## Calculated formation energy and maximum atomic spin moment for crystals of space group Pmmm

Listed here are 8 crystals of space group Pmmm with their formation energy and maximum atomic spin moment. These are calculated values, obtained with PBEsol in CP2K, not measurements. The mean atomic mass is given from the formula of each crystal. No calculation of the structure enters it.

```
crystal   mean atomic mass (u)  formation energy (eV/atom)  max. spin moment of an atom (μB)
WMoO5                    51.40                     −2.0856                               0.0
AlFePtRh                 95.20                     −0.5636                               3.2
MnGe3S4                  50.13                     −0.4227                               4.7
Ti4Al7Co                 36.61                     −0.3998                               1.1
AlFeNiRh                 61.11                     −0.3993                               3.0
Mn2GaPt                  93.67                     −0.3116                               3.5
MnZnNi2                  59.43                     −0.1905                               3.6
Fe2NiPt                  91.37                     −0.1543                               2.9
```

Knowing the mean atomic mass of a crystal here tells one little about its formation energy. The highest formation energy in the table belongs to Fe2NiPt (−0.1543 eV/atom). The lowest formation energy belongs to WMoO5 (−2.0856 eV/atom).